Calculated maximum gap near the Fermi level and maximum atomic spin moment for point defects in crystals that contain sulfur

For 15 point defects in crystals that contain sulfur, maximum gap near the Fermi level and maximum atomic spin moment were calculated with r2SCAN+rVV10, using VASP 6.6.1. The table gives the results. All crystals were relaxed with PBE+D3(BJ) first.

| crystal | crystal structure | defect | max. gap near the Fermi level (eV) | max. spin moment of an atom (μB) |
|---|---|---|---|---|
| Sb2SeSI2 | P2_1/m | Ti-doped, cell of 24 atoms | 0.74 | 0.828 |
| CuH2SO5 | P-1 | 10% N | 3.61 | 0.702 |
| PtSnS4 | P2/m | Nb-doped, cell of 24 atoms | 0.29 | 0.671 |
| SbSI | Pnma | Te-doped, cell of 24 atoms | 1.03 | 0.410 |
| Ga3InS4 | P3m1 | As-doped, cell of 32 atoms | 1.16 | 0.295 |
| Sn4SeS7 | Pm | 7.14% P | 0.65 | 0.242 |
| Sb2S3 | C2/m | Br-doped, cell of 30 atoms | 0.39 | 0.235 |
| Sb4S4I3Br | Pm | As-doped, cell of 24 atoms | 1.04 | 0.180 |
| MoS2 | P6_3/mmc | Bi-doped, cell of 24 atoms | 0.56 | 0.161 |
| SbSBr | Pnma | Sb vacancy, cell of 23 atoms | 0.78 | 0.159 |
| AlPSe2S2 | P-4 | P vacancy, cell of 23 atoms | 1.44 | 0.134 |
| AlPS4 | P222 | P vacancy (site 2 of 2), cell of 23 atoms | 1.85 | 0.119 |
| GeSnS4 | P3m1 | In-doped, cell of 24 atoms | 0.41 | 0.093 |
| Al4TeSeS2 | P3m1 | I-doped, +1.5% biaxial strain in the (0001) plane, cell of 32 atoms | 0.35 | 0.057 |
| ZrSn2Se2S4 | P3m1 | Sn interstitial, cell of 37 atoms | 0.38 | 0.001 |

No clear link between maximum gap near the Fermi level and maximum atomic spin moment appears here. Averaged over the 3 crystals that contain iodine, the maximum atomic spin moment comes to 0.473 μB. Over the others it comes to 0.239 μB. Of all entries, Ti-doped Sb2SeSI2 shows the largest maximum atomic spin moment (0.828 μB) and the Sn interstitial in ZrSn2Se2S4 the smallest (0.001 μB).